### Table of density and mean nearest-neighbour distance for crystals of space group Pm-3m

The density and mean nearest-neighbour distance given here for 7 crystals of space group Pm-3m are calculated values, obtained with PET-OMAD-S+D3(BJ) in UPET. The mean atomic mass follows from the composition and is therefore not a calculated result.

| crystal | mean atomic mass (u) | density (g/cm³) | mean nearest-neighbour distance (Å) |
|---|---|---|---|
| Sr4SO3 | 53.8 | 4.7 | 2.675 |
| Sc3AlN4 | 27.2 | 4.4 | 2.176 |
| Mg4Se3S | 45.8 | 4.1 | 2.656 |
| BaB6 | 28.9 | 4.5 | 1.921 |
| Sr4SeS3 | 65.7 | 4.1 | 2.976 |
| Ca3PCl3 | 36.8 | 2.5 | 2.775 |
| SrMg3O4 | 28.1 | 4.0 | 2.260 |

The mean nearest-neighbour distance ranges from 1.921 Å for BaB6 to 2.976 Å for Sr4SeS3. In most cases, the mean atomic mass is higher where the mean nearest-neighbour distance is larger. One departure is seen for Sc3AlN4, whose mean nearest-neighbour distance of 2.176 Å is larger than the 1.921 Å of BaB6, while its mean atomic mass of 27.2 u is lower than the 28.9 u of BaB6.